Listed are 18 crystals that contain fluorine with their volume per atom and minimum optical phonon frequency, as calculated by PET-MAD-S 1.6 in UPET 0.3.1.

\begin{tabular}{lrr}
\hline
crystal & volume per atom (Å³) & min. optical phonon at Γ (cm⁻¹) \\
\hline
Cs2Pb2I3F3 (Pmm2) & 40.3 & -77.87 \\
K3ScCl4F2 (I4/mmm) & 35.8 & -43.43 \\
Cs4RbF5 (C2/m) & 26.2 & 43.94 \\
Rb2PbClF6 (Fm-3m) & 21.8 & -91.15 \\
HfGaAs2F (P-6m2) & 20.3 & -50.75 \\
ZrIn2F6 (C2/m) & 19.4 & 35.81 \\
NaAgBrF (R3m) & 19.3 & 58.87 \\
AgBiF4 (Cmmm) & 18.1 & -62.61 \\
CsKHfF6 (P3m1) & 17.7 & -32.41 \\
HgPbF3 (R3c) & 17.4 & -147.67 \\
Ba2Zr2N3F3 (P4mm) & 16.7 & 61.16 \\
KLuF4 (R-3m) & 15.3 & 84.66 \\
InCuNF (P3m1) & 15.2 & -108.60 \\
SrZnF4 (P4/mmm) & 13.1 & -118.74 \\
MgPbF4 (Pmn2\_1) & 13.0 & -172.99 \\
HfGaN2F (P-6m2) & 12.0 & 121.78 \\
Mg3PbF8 (Cmmm) & 11.7 & -129.43 \\
LiF (wurtzite) & 9.9 & 152.38 \\
\hline
\end{tabular}

A clear connection between the minimum optical phonon frequency and the volume per atom is not apparent in these data. Of the crystals listed, Cs2Pb2I3F3 has the largest volume per atom, at 40.3 Å³, and LiF the smallest, at 9.9 Å³. A negative value in the phonon frequency table is to be read as an imaginary frequency. It shows that the structure cannot be regarded as stable in this form.